For this part of the work we calculated the density and mean nearest-neighbour distance of 10 crystals of space group P-62m that contain nickel, using MACE-MPA-0 as implemented in MACE, and the results are collected in the table below.

\begin{tabular}{lrr}
\hline
crystal & density (g/cm³) & mean nearest-neighbour distance (Å) \\
\hline
ThInNi & 10.35 & 2.86 \\
Lu3Ga5Ni & 9.33 & 2.68 \\
HfGaNi & 10.99 & 2.57 \\
AlNi6Sn2 & 8.44 & 2.46 \\
NiMoP & 7.96 & 2.43 \\
CrNiAs & 7.63 & 2.40 \\
NiPdSi & 8.40 & 2.37 \\
Ni2As & 8.43 & 2.37 \\
MnNiP & 7.05 & 2.26 \\
FeNiP & 7.36 & 2.23 \\
\hline
\end{tabular}

The table suggests that a higher density goes, more often than not, with a larger mean nearest-neighbour distance. Against this trend, Ni2As combines a higher density than NiMoP (8.43 g/cm³ versus 7.96 g/cm³) with a mean nearest-neighbour distance that is smaller (2.37 Å versus 2.43 Å).